Computed band gap, ionisation energy and electron affinity across films that contain barium

The following values of band gap, ionisation energy and electron affinity were calculated for 11 films that contain barium with PBEsol, using CP2K 2026.2. The calculations used structures previously relaxed with r2SCAN.

```
crystal           crystal structure   film  band gap (eV)  ionisation energy (eV)  electron affinity (eV)
BaSrO2(11-20)                 P-6m2  3.6 Å            1.1                     2.0                   0.843
Ba2Li2CS(11-20)               P-6m2  6.2 Å            0.3                     2.4                   2.162
BaSrCa2Sb2O(100)               I4mm  9.6 Å            0.5                     2.5                   2.026
BaAgAs(11-20)              P6_3/mmc  9.1 Å            0.4                     3.4                   2.960
BaCdSbF(100)                 P4/nmm  4.6 Å            0.7                     3.5                   2.865
BaCuO2(001)                    Cmcm  8.0 Å            0.7                     3.6                   2.915
BaCdAsF(100)                 P4/nmm  4.4 Å            0.8                     3.7                   2.858
BaO2(001)                    I4/mmm  6.8 Å            2.3                     4.4                   2.073
BaTeO3(001)                  P2_1/m  6.8 Å            3.6                     5.0                   1.410
BaClF(100)                   P4/nmm  8.7 Å            5.2                     6.3                   1.193
BaMgC2O6(11-20)                R-3m  5.0 Å            3.9                     6.5                   2.630
```

Crystals with a higher ionisation energy tend to have a larger band gap. BaAgAs(11-20) and BaSrO2(11-20) run against this tendency: BaAgAs(11-20) has the higher ionisation energy (3.4 eV against 2.0 eV), yet its band gap is smaller (0.4 eV against 1.1 eV). Of the crystals listed, BaClF(100) has the largest band gap (5.2 eV) and Ba2Li2CS(11-20) the smallest band gap (0.3 eV).